## Net spin moment per atom and density of crystals of space group Cmmm

For 10 crystals of space group Cmmm, the net spin moment per atom and density given here were computed at the PBEsol level using VASP.

```
crystal     net moment per atom (μB)  density (g/cm³)
VSeO                            0.33             5.79
MoTeO4                          0.33             6.27
La3AlFe2O9                      0.40             7.03
TiMnGa2                         0.55             7.16
Mn3Zn4Ni                        1.11             8.03
MnCu3                           0.89             8.61
Mn3GaCo4                        1.51             8.76
FeNi2                           1.32             9.00
FeCo3                           1.80             9.14
MnAu5                           0.71            17.37
```

With densities of 8.61 g/cm³ and 8.76 g/cm³, MnCu3 and Mn3GaCo4 are nearly alike in this respect, but their net spin moments per atom, 0.89 μB and 1.51 μB, are clearly apart. Crystals with a higher density tend to have a larger net spin moment per atom as well, although the trend is not without exceptions. A case that does not fit is the comparison of MnAu5 (density 17.37 g/cm³, net spin moment per atom 0.71 μB) with Mn3GaCo4 (density 8.76 g/cm³, net spin moment per atom 1.51 μB), where the higher density is accompanied by a smaller net spin moment per atom. The 3 crystals that contain oxygen have a mean net spin moment per atom of 0.35 μB, compared with 1.13 μB for the others.